Calculated effective electron mass and mean nearest-neighbour distance of single layers

The table below lists the effective electron mass and mean nearest-neighbour distance of 9 single layers. I calculate all values with PBEsol in GPAW 26.7.0.

| crystal | electron mass (mₑ) | mean nearest-neighbour distance (Å) |
|---|---|---|
| YTeI | 0.6 | 3.016 |
| TlF | 0.4 | 2.420 |
| GaIn3S4 | 0.2 | 2.447 |
| Sn4SeS7 | 0.4 | 2.579 |
| Al2GaIn3Te2Se4 | 0.2 | 2.531 |
| Ga2In2SeS3 | 0.2 | 2.451 |
| In6TeS5 | 0.2 | 2.543 |
| GeSnTe2 | 0.1 | 2.790 |
| Ge2Sn2Se5S3 | 0.4 | 2.509 |

The mean nearest-neighbour distance is largest for YTeI, at 3.016 Å, and smallest for TlF, at 2.420 Å. Here the mean nearest-neighbour distance and the effective electron mass seem unrelated, at least in any way the table makes clear.